Below are the calculated electron affinity, minimum direct gap and ionisation energy of 13 films that contain tin. All values were obtained with HSEsol in VASP. The geometries used here had been relaxed with PBE.

| crystal | crystal structure | film | electron affinity (eV) | minimum direct gap (eV) | ionisation energy (eV) |
|---|---|---|---|---|---|
| BaSnF6(11-20) | R-3 | 11.4 Å | 3.8 | 7.19 | 10.99 |
| Hf2Sn3O10(110) | – | 7 Å, Hf at the surface | 4.2 | 3.12 | 7.29 |
| Zr2Sn3O10(110) | – | 7 Å, Zr at the surface | 3.8 | 3.31 | 7.10 |
| Sn3N4(0001) | P6_3/m | 3.5 Å | 4.8 | 2.29 | 6.90 |
| Si3SnC4(11-20) | R3m | 6.4 Å | 4.5 | 1.44 | 5.78 |
| HgSnPN(11-20) | P3m1 | 7.9 Å | 4.5 | 1.35 | 5.75 |
| Cu2SnS3(010) | Cc | 17.4 Å | 4.9 | 0.74 | 5.69 |
| PbSnS2(11-20) | R-3m | 4.2 Å | 3.2 | 2.19 | 5.27 |
| Ge2SnTeSe2(11-20) | P3m1 | 8.3 Å | 4.1 | 1.28 | 5.25 |
| SnPb2SeS2(11-20) | P3m1 | 4.3 Å | 3.1 | 2.16 | 5.13 |
| SiGeSn(010) | Cm | 8.4 Å, H-capped | 3.3 | 1.87 | 5.08 |
| SnPbTeS(11-20) | R3m | 8.8 Å | 3.6 | 1.55 | 4.98 |
| SnTe(001) | rock salt | 9.6 Å | 3.9 | 0.61 | 4.51 |

The ionisation energy and the minimum direct gap generally rise together across the table. HgSnPN(11-20) and SnPb2SeS2(11-20) run against this tendency: HgSnPN(11-20) has the higher ionisation energy (5.75 eV against 5.13 eV), yet its minimum direct gap is smaller (1.35 eV against 2.16 eV). For the 3 crystals that contain tellurium, the mean ionisation energy is 4.91 eV. For the remaining crystals it is 6.50 eV. At 10.99 eV, the ionisation energy of BaSnF6(11-20) is the highest in the set. That of SnTe(001), 4.51 eV, is the lowest.